**Computed densities for crystals of two elements**

The table below lists the densities of 19 crystals of two elements, as calculated with AM05 in VASP. The column for mean atomic mass requires no calculation, since it is determined by the formula.

```
crystal            mean atomic mass (u)  density (g/cm³)
SiO2 (P3_221)                     20.03              2.5
CaO (rock salt)                   28.04              3.4
MgO (rock salt)                   20.15              3.6
VO2 (rutile)                      27.65              4.7
MgIn (P4/mmm)                     69.56              5.1
Sc2Se3 (Pnma)                     65.37              5.3
ScCo (CsCl type)                  51.94              5.9
Zn3Sb2 (Pn-3m)                    87.93              6.0
V3Si (Pm-3n)                      45.23              6.0
MgAg (CsCl type)                  66.09              6.2
WO3 (P4/nmm)                      57.96              6.9
YZn5 (P6/mmm)                     69.30              7.1
InN (rock salt)                   64.41              8.5
Nb3Sb (Pm-3n)                    100.12              9.3
NbRu (CsCl type)                  96.99             10.5
W2Si (P-31m)                     131.92             12.6
TaMo2 (CdI2 type)                124.28             13.0
TaIn (CsCl type)                 147.88             13.0
RhW (Pmma)                       143.38             16.7
```

On the whole, mean atomic mass and density move in the same direction across the table, although individual crystals depart from this. The comparison of MgIn with WO3 runs against this tendency. Although the mean atomic mass of MgIn is higher, at 69.56 u compared with 57.96 u, its density of 5.1 g/cm³ is lower than the 6.9 g/cm³ of WO3.

The lower density of MgIn relative to WO3, despite its heavier atoms, is explained by its volume per atom of 22.54 Å³, compared with 13.98 Å³ for WO3. The values of density are bounded by those of RhW and SiO2, at 16.7 g/cm³ and 2.5 g/cm³ respectively. Taking separately the 3 crystals that contain tungsten, one obtains a mean density of 12.1 g/cm³. The other crystals give a mean of 6.9 g/cm³.